## Calculated band gap, density, effective hole mass and volume per atom of crystals of space group R3 that contain oxygen

Listed here are 7 crystals of space group R3 that contain oxygen with their band gap, density, effective hole mass and volume per atom. I obtained every value from PBEsol calculations run in VASP.

| crystal | band gap (eV) | density (g/cm³) | hole mass (mₑ) | volume per atom (Å³) |
|---|---|---|---|---|
| MnNiO3 | 0.359 | 5.883 | 2.47 | 9.12 |
| TiMn2SnO6 | 0.626 | 5.512 | 1.42 | 11.22 |
| Li2Nb2S3O3 | 0.653 | 3.908 | 0.53 | 14.61 |
| BaHfFe2O6 | 0.821 | 7.200 | 2.30 | 12.07 |
| Ga3SbO6 | 1.466 | 6.534 | 1.74 | 10.85 |
| SrCdSn2O6 | 1.655 | 6.397 | 2.17 | 13.85 |
| AlBi3O6 | 2.175 | 8.905 | 1.57 | 13.98 |

The band gap ranges from 0.359 eV for MnNiO3 to 2.175 eV for AlBi3O6. As a rule, a higher density goes with a larger band gap in this table, with some exceptions. The tendency does not hold for MnNiO3 and Li2Nb2S3O3. Although MnNiO3 has the higher density, 5.883 g/cm³ compared with 3.908 g/cm³, its band gap of 0.359 eV is smaller than the 0.653 eV of Li2Nb2S3O3. Another case I noted: the density of BaHfFe2O6 is higher than that of SrCdSn2O6 (7.200 g/cm³ and 6.397 g/cm³), while its band gap, at 0.821 eV, is smaller than the 1.655 eV I obtained for SrCdSn2O6. Whether all of these crystals can be made is not something these calculations show. Some of them exist only on paper.